### Density of states near the Fermi level, Fermi velocity and formation energy in a set of crystals of space group Amm2

Calculations with PBEsol, performed in VASP, provide the density of states near the Fermi level, Fermi velocity and formation energy of the 10 crystals of space group Amm2 tabulated below.

\begin{tabular}{lrrr}
\hline
crystal & DOS within 0.2 eV of the Fermi level (states/eV per atom) & mean Fermi velocity (×10⁵ m/s) & formation energy (eV/atom) \\
\hline
La2ZnSi & 0.844 & 2.4 & -0.523 \\
LaTiCoAu & 1.015 & 2.4 & -0.164 \\
CoAuB2 & 0.463 & 2.9 & 0.270 \\
ScNbSi2 & 0.708 & 3.3 & -0.460 \\
Ca2GaSi & 0.330 & 4.1 & -0.549 \\
MgScGe2 & 0.454 & 4.4 & -0.495 \\
TaNiH & 0.672 & 4.4 & -0.102 \\
CuBiS2 & 0.264 & 4.4 & -0.159 \\
BaCdSi2 & 0.442 & 5.3 & -0.115 \\
ZnHgTeSe & 0.216 & 8.0 & -0.141 \\
\hline
\end{tabular}

The density of states near the Fermi level and the Fermi velocity show a broad tendency to run in opposite directions. Crystals with a higher density of states near the Fermi level mostly have a lower Fermi velocity. Against this tendency, MgScGe2 has a higher density of states near the Fermi level than Ca2GaSi (0.454 states/eV per atom and 0.330 states/eV per atom) but a higher Fermi velocity (4.4 ×10⁵ m/s and 4.1 ×10⁵ m/s).